Calculated density and volume per atom (method HSE12s, code unnamed) are tabulated for 9 crystals of space group I4/mmm. Mean atomic masses are taken from the chemical formula, not calculated.

| crystal | mean atomic mass (u) | density (g/cm³) | volume per atom (Å³) |
|---|---|---|---|
| Ca4As2O | 46.59 | 3.41 | 22.66 |
| Al4Co2AgRu | 54.34 | 7.13 | 12.65 |
| WSi2 | 80.00 | 10.00 | 13.29 |
| NiAgSn | 95.09 | 8.99 | 17.57 |
| InNiSn | 97.41 | 8.43 | 19.18 |
| In8CoCuPd2 | 104.49 | 8.27 | 20.99 |
| Ag8Sn | 109.07 | 9.81 | 18.45 |
| NiAuSn | 124.79 | 12.06 | 17.18 |
| Au8Sn | 188.27 | 17.22 | 18.16 |

A higher density mostly goes with a higher mean atomic mass. WSi2 has a higher density than In8CoCuPd2, 10.00 g/cm³ against 8.27 g/cm³, but a lower mean atomic mass, 80.00 u against 104.49 u. This runs against the trend. Volume per atom: 20.99 Å³ for In8CoCuPd2, 13.29 Å³ for WSi2. This difference is large enough that In8CoCuPd2 is less dense even though its atoms are heavier. The 5 crystals that contain tin have a mean density of 11.30 g/cm³. For the others, the mean is 7.20 g/cm³. Au8Sn marks the upper end of the density range with 17.22 g/cm³, and Ca4As2O the lower end with 3.41 g/cm³.